## Calculated ionisation energy and minimum direct gap for a set of films with (100) faces

Below are 9 films with (100) faces with their ionisation energy and minimum direct gap. The values were calculated with revPBE, using SIESTA. These values rest on structures relaxed with PBEsol.

| crystal | crystal structure | film | ionisation energy (eV) | minimum direct gap (eV) |
|---|---|---|---|---|
| HfSiO4(100) | P4/nbm | 10.1 Å | 7.29 | 4.076 |
| ZrO2(100) | P2_1/c | 15.2 Å | 6.90 | 3.446 |
| HfO2(100) | P4_2/nmc | 5.3 Å | 4.31 | 2.751 |
| Sr2HfSnO6(100) | I4/m | 8.5 Å | 5.52 | 2.571 |
| ZrTiO4(100) | C2/m | 5.1 Å | 5.42 | 2.430 |
| BaScIO2(100) | Cmcm | 12.1 Å | 5.64 | 1.945 |
| NaLiAsPN4(100) | I-4 | 9.9 Å | 4.20 | 1.291 |
| ZnBeGeSnP4(100) | I-4 | 8.1 Å | 4.74 | 0.873 |
| In5Bi2P3(100) | I-4m2 | 4.4 Å | 4.11 | 0.786 |

HfSiO4(100) has the largest minimum direct gap in the table (4.076 eV). The smallest minimum direct gap belongs to In5Bi2P3(100) (0.786 eV). On the whole, the ionisation energy is higher where the minimum direct gap is larger.

HfO2(100) and BaScIO2(100) go against this. The minimum direct gap of HfO2(100) is larger (2.751 eV against 1.945 eV), but its ionisation energy is lower (4.31 eV against 5.64 eV). The 3 crystals that contain phosphorus have a mean minimum direct gap of 0.983 eV. For the others the mean is 2.870 eV.